# Formation energy and minimum optical phonon frequency across crystals that contain magnesium

Listed here are 9 crystals that contain magnesium together with their formation energy and minimum optical phonon frequency, each obtained from a MACE-MPA-0 calculation in MACE.

| crystal | formation energy (eV/atom) | min. optical phonon at Γ (cm⁻¹) |
|---|---|---|
| MgSc2GeO6 (P4/mmm) | -2.35 | -269 |
| CaMgAsI (Pmm2) | -0.95 | 33 |
| Li4Mg2SiGeO8 (Pm) | -2.52 | 128 |
| MgSc2Si2O8 (P-3c1) | -3.16 | 49 |
| BaMgGa4 (Pmmm) | -0.24 | 26 |
| MgFeCo2 (P4/mmm) | 0.04 | 156 |
| Mg4Se3S (R3m) | -1.29 | 44 |
| Mg4CdO5 (R-3m) | -2.47 | 90 |
| MgCdAs2O7 (C2) | -1.68 | -64 |

At 156 cm⁻¹, the minimum optical phonon frequency of MgFeCo2 is the highest listed, whereas that of MgSc2GeO6, at -269 cm⁻¹, is the lowest. Within this table there is no discernible connection between the minimum optical phonon frequency and the formation energy.

Imaginary phonon frequencies are written as negative numbers in this table, and any such entry means that the structure is not stable in this form.